11 crystals that contain zirconium were calculated with CHGNet 0.3.0 in the chgnet package. The table gives their mean nearest-neighbour distance and density. Mean atomic mass needs no calculation. The formula fixes it.

| crystal | structure | mean nearest-neighbour distance (Å) | mean atomic mass (u) | density (g/cm³) |
|---|---|---|---|---|
| Sr2ZrTiO6 | Amm2 | 2.075 | 41.03 | 4.923 |
| ZrSnO4 | P2/c | 2.078 | 45.66 | 5.212 |
| Sr2ZrSnO6 | Amm2 | 2.207 | 48.12 | 5.544 |
| ZrHfTi2Se8 | Pmm2 | 2.588 | 83.10 | 5.588 |
| ZrO2 | P4_2/nmc | 2.099 | 41.07 | 5.825 |
| Zr3HfSe8 | R-3m | 2.828 | 90.33 | 6.295 |
| Ba2ZrSnO6 | P4/mmm | 2.280 | 58.06 | 6.399 |
| ZrWO4 | P2/c | 2.066 | 56.51 | 6.503 |
| Zr2N | rutile | 2.257 | 65.48 | 6.627 |
| ZrTiPb2O6 | P4mm | 2.071 | 64.95 | 7.402 |
| ZrAu2 | I4/mmm | 2.912 | 161.72 | 13.865 |

A higher density tends to go with a higher mean atomic mass in this set. The trend breaks for ZrWO4 and ZrHfTi2Se8. Although the density of ZrWO4 is higher, at 6.503 g/cm³ against 5.588 g/cm³, its mean atomic mass of 56.51 u is lower than the 83.10 u of ZrHfTi2Se8. Density is mean atomic mass divided by volume per atom. For ZrHfTi2Se8 the atoms are heavier than for ZrWO4, but the volume per atom is 24.70 Å³ against 14.43 Å³. The larger volume is why ZrHfTi2Se8 ends up less dense.